The values in the following table are the density and mean nearest-neighbour distance of 9 crystals that contain gold. I obtained them from SG4 calculations carried out in VASP. The column of mean atomic mass needs no calculation, since the formula fixes it.

| crystal | mean atomic mass (u) | density (g/cm³) | mean nearest-neighbour distance (Å) |
|---|---|---|---|
| In2Ni2Au (P3m1) | 108.8 | 10.892 | 2.5608 |
| In2Ni3Au (P6/mmm) | 100.4 | 10.203 | 2.5773 |
| AlAu (P4/nmm) | 112.0 | 11.364 | 2.5809 |
| In2Cu2Au (P3m1) | 110.7 | 10.512 | 2.5908 |
| ZnAu (P4/nmm) | 131.2 | 13.911 | 2.6543 |
| InAu2PdSb (P3m1) | 147.4 | 11.644 | 2.7496 |
| AgAu (CsCl type) | 152.4 | 15.040 | 2.7961 |
| AuSn (rock salt) | 157.8 | 11.737 | 2.8135 |
| CuAu7 (Fm-3m) | 180.3 | 18.308 | 2.8490 |

A higher mean atomic mass mostly goes with a larger mean nearest-neighbour distance in this table. The mean nearest-neighbour distance of In2Ni2Au is smaller than that of In2Ni3Au (2.5608 Å against 2.5773 Å), even though In2Ni2Au has the higher mean atomic mass (108.8 u against 100.4 u). No crystal here exceeds the mean nearest-neighbour distance of CuAu7, which is 2.8490 Å, and none falls below that of In2Ni2Au, which is 2.5608 Å.